Here we give the density and volume per atom of 15 crystals of two elements. The values come from PBEsol calculations in Quantum ESPRESSO. The mean atomic mass needs no calculation. The formula fixes it.

\begin{tabular}{lrrrr}
\hline
crystal & structure & density (g/cm³) & volume per atom (Å³) & mean atomic mass (u) \\
\hline
MoN & wurtzite & 7.93 & 11.51 & 55.0 \\
PbO & CsCl type & 11.80 & 15.71 & 111.6 \\
Li2Sn5 & P4/mbm & 6.28 & 22.96 & 86.8 \\
VN & NiAs type & 6.42 & 8.41 & 32.5 \\
NiTe & NiAs type & 8.64 & 17.89 & 93.1 \\
CoSi & CsCl type & 6.94 & 10.41 & 43.5 \\
Be5Cd & R32 & 4.25 & 10.26 & 26.2 \\
PtIr & WC type & 22.05 & 14.59 & 193.7 \\
BSb & R-3m & 6.04 & 18.21 & 66.3 \\
Sr3Ca4 & Cm & 2.22 & 45.19 & 60.5 \\
PbSb & I-4m2 & 9.14 & 29.89 & 164.5 \\
Nb3Al & Pm-3n & 7.47 & 16.99 & 76.4 \\
NiPd & WC type & 10.71 & 12.80 & 82.6 \\
ZrGe & rock salt & 6.86 & 19.82 & 81.9 \\
Au3Pd & I4/mmm & 17.75 & 16.31 & 174.3 \\
\hline
\end{tabular}

The density ranges from 2.22 g/cm³ for Sr3Ca4 to 22.05 g/cm³ for PtIr. The density and the mean atomic mass tend to rise together. A higher density usually comes with a higher mean atomic mass. Compare MoN and Li2Sn5: density 7.93 g/cm³ and 6.28 g/cm³, mean atomic mass 55.0 u and 86.8 u. Here the crystal with the higher density has the lower mean atomic mass, against the trend. Li2Sn5 is less dense than MoN because its atoms take up more room. The volume per atom is 22.96 Å³ for Li2Sn5 and 11.51 Å³ for MoN. This is enough to outweigh the heavier atoms of Li2Sn5, since density is mass per atom over volume per atom. The same happens with VN and Sr3Ca4. Here VN has the higher density (6.42 g/cm³, while Sr3Ca4 has 2.22 g/cm³). Still, VN has the lower mean atomic mass: 32.5 u against 60.5 u. In Sr3Ca4 each atom takes up 45.19 Å³. In VN it takes up 8.41 Å³. This difference explains why Sr3Ca4 is the less dense crystal, even with its heavier atoms. Density is simply mean atomic mass divided by volume per atom.